The table below lists the minimum direct gap and mean nearest-neighbour distance of 13 crystals of four elements, as calculated with optB88-vdW in CP2K.

```json
[
  {"crystal": "K2NaScF6", "structure": "Fm-3m", "minimum direct gap (eV)": 7.1, "mean nearest-neighbour distance (Å)": 2.228},
  {"crystal": "SrCaHf2O6", "structure": "P4/mmm", "minimum direct gap (eV)": 4.2, "mean nearest-neighbour distance (Å)": 2.211},
  {"crystal": "LuScAs2O8", "structure": "I-4m2", "minimum direct gap (eV)": 3.5, "mean nearest-neighbour distance (Å)": 1.804},
  {"crystal": "Cs2PtH3F3", "structure": "Fmm2", "minimum direct gap (eV)": 2.7, "mean nearest-neighbour distance (Å)": 2.081},
  {"crystal": "SrLi2SnS4", "structure": "I-42m", "minimum direct gap (eV)": 2.4, "mean nearest-neighbour distance (Å)": 2.520},
  {"crystal": "Sc2Al3GaN6", "structure": "Cm", "minimum direct gap (eV)": 1.8, "mean nearest-neighbour distance (Å)": 2.072},
  {"crystal": "Al2Cu2SeS3", "structure": "C2", "minimum direct gap (eV)": 1.4, "mean nearest-neighbour distance (Å)": 2.306},
  {"crystal": "LiYI2F2", "structure": "R3m", "minimum direct gap (eV)": 1.4, "mean nearest-neighbour distance (Å)": 2.469},
  {"crystal": "AlGaIn2P4", "structure": "Pm", "minimum direct gap (eV)": 0.9, "mean nearest-neighbour distance (Å)": 2.434},
  {"crystal": "Pb5Te2SeS2", "structure": "I4mm", "minimum direct gap (eV)": 0.8, "mean nearest-neighbour distance (Å)": 2.955},
  {"crystal": "Ge5Te2SeS2", "structure": "I4mm", "minimum direct gap (eV)": 0.7, "mean nearest-neighbour distance (Å)": 2.619},
  {"crystal": "Cd2Pb2TeS3", "structure": "R3m", "minimum direct gap (eV)": 0.6, "mean nearest-neighbour distance (Å)": 2.737},
  {"crystal": "Ge4Te2SeS", "structure": "P2/m", "minimum direct gap (eV)": 0.4, "mean nearest-neighbour distance (Å)": 2.875}
]
```

Of all the entries, K2NaScF6 shows the largest minimum direct gap (7.1 eV) and Ge4Te2SeS the smallest (0.4 eV). As a rule, those crystals whose mean nearest-neighbour distance is larger have a minimum direct gap that is smaller. Not every pair follows the trend. K2NaScF6, whose mean nearest-neighbour distance is larger than that of Sc2Al3GaN6 (2.228 Å versus 2.072 Å), has a minimum direct gap of 7.1 eV, which is larger than the 1.8 eV found for Sc2Al3GaN6. A further counterexample is provided by SrLi2SnS4 and Al2Cu2SeS3. Although the mean nearest-neighbour distance of SrLi2SnS4 is larger (2.520 Å against 2.306 Å), its minimum direct gap is larger, at 2.4 eV as opposed to 1.4 eV for Al2Cu2SeS3. Averaged over the 3 crystals that contain scandium, the minimum direct gap is 4.1 eV. For the remaining crystals the average is 1.6 eV. K2NaScF6 and SrCaHf2O6 have nearly the same mean nearest-neighbour distance, 2.228 Å and 2.211 Å, yet their minimum direct gaps differ clearly, at 7.1 eV and 4.2 eV.